Here are 8 lead-doped crystals that contain oxygen with their distance to the site's neighbours, change in volume per atom, maximum gap near the Fermi level and substitution energy. Every value was computed with PBEsol, and the runs were done in VASP.

```
crystal    crystal structure                      defect  mean distance to neighbours (Å)  change in volume (%)  max. gap near the Fermi level (eV)  substitution energy (eV)
MgZnAl4O8              F-43m  Pb-doped, cell of 28 atoms                           2.2545                   6.6                               1.646                       7.9
ScZnGaO4                 R3m  Pb-doped, cell of 28 atoms                           2.3167                   3.2                               0.848                       7.3
LaCuSeO               P4/nmm  Pb-doped, cell of 32 atoms                           2.4153                   1.3                               1.706                       5.6
AlGaCu2O4              P-3m1  Pb-doped, cell of 32 atoms                           2.2139                   6.0                               0.315                       5.1
SrTiO3      cubic perovskite  Pb-doped, cell of 35 atoms                           2.7783                   0.3                               1.847                       4.4
Sr2ZrSnO6               I4/m  Pb-doped, cell of 30 atoms                           2.7493                   0.2                               3.713                       4.2
BiVO4                 I4_1/a  Pb-doped, cell of 24 atoms                           2.4659                   0.0                               1.671                       1.4
Ba2TaBiO6                R-3  Pb-doped, cell of 40 atoms                           2.3248                  −0.3                               1.435                       1.0
```

Sorting the table by substitution energy shows that the change in volume per atom mostly increases along with it, in the sense that a higher substitution energy tends to go with a larger change in volume per atom. An exception to this trend shows up with Pb-doped ScZnGaO4 and Pb-doped AlGaCu2O4. Although Pb-doped ScZnGaO4 has the higher substitution energy of the two (7.3 eV against 5.1 eV), its change in volume per atom is smaller, at 3.2 % against 6.0 %. Among these crystals, Pb-doped MgZnAl4O8 has the largest change in volume per atom, at 6.6 %, while Pb-doped Ba2TaBiO6 has the smallest change in volume per atom, at −0.3 %.

Each defect is neutral, and any atom added or removed is exchanged with its pure element.